Calculated density of states near the Fermi level, mean nearest-neighbour distance and work function of sheets that contain tin

The 12 sheets that contain tin in the following table are characterised by their density of states near the Fermi level, mean nearest-neighbour distance and work function, each value being the result of a calculation with LDA in SIESTA.

| crystal | form | DOS within 0.2 eV of the Fermi level (states/eV per atom) | mean nearest-neighbour distance (Å) | work function (eV) |
|---|---|---|---|---|
| HfTaSn2S8 | single layer | 0.1 | 2.4954 | 5.989 |
| Hf3SnSe8 | 2 layers | 0.2 | 2.6527 | 5.933 |
| ZrSnSe2S2 | single layer | 0.2 | 2.5661 | 6.107 |
| Ta2SnS6 | single layer | 0.2 | 2.4817 | 5.768 |
| HfSnSe2S2 | 2 layers | 0.2 | 2.5586 | 6.069 |
| TiSnSe2S2 | 2 layers | 0.3 | 2.4999 | 6.037 |
| TiSnSe3S | 3 layers | 0.3 | 2.5253 | 5.938 |
| ZrNbSnSe6 | single layer | 0.3 | 2.6193 | 5.705 |
| TiSnSe4 | 4 layers | 0.3 | 2.5831 | 5.979 |
| TaSnS4 | 2 layers | 0.4 | 2.4569 | 5.756 |
| NbSnSe2S2 | single layer | 0.4 | 2.5129 | 5.723 |
| TaSnSe4 | single layer | 0.4 | 2.6038 | 5.595 |

The largest mean nearest-neighbour distance in the table belongs to Hf3SnSe8 and the smallest to TaSnS4, the two values being 2.6527 Å and 2.4569 Å. The mean nearest-neighbour distance and the work function of these crystals do not appear to be related in any clear way.